### Computed maximum atomic spin moment and band gap of single layers

The table below collects the maximum atomic spin moment and band gap of 8 single layers, all of which were calculated at the HSE06 level with VASP. All crystals were first relaxed at the PBE level, and these structures were then used throughout.

```
crystal    max. spin moment of an atom (μB)  band gap (eV)
Mn2SbPSe6                              4.24          0.000
Mn2BiPS6                               4.14          0.000
FeTe                                   2.94          0.000
Fe2SeS2                                1.82          0.000
ZrTiMoS6                               1.80          0.000
VSbSe4                                 1.77          0.000
ZrVSe4                                 1.68          0.000
VSn2Se2S4                              1.36          0.000
```

No consistent connection between the maximum atomic spin moment and the band gap emerges from these data. Averaged over the 3 crystals that contain vanadium, the maximum atomic spin moment is 1.60 μB, while the other crystals average 2.99 μB. VSn2Se2S4 has the smallest maximum atomic spin moment in the table, 1.36 μB, whereas that of Mn2SbPSe6, 4.24 μB, is the largest.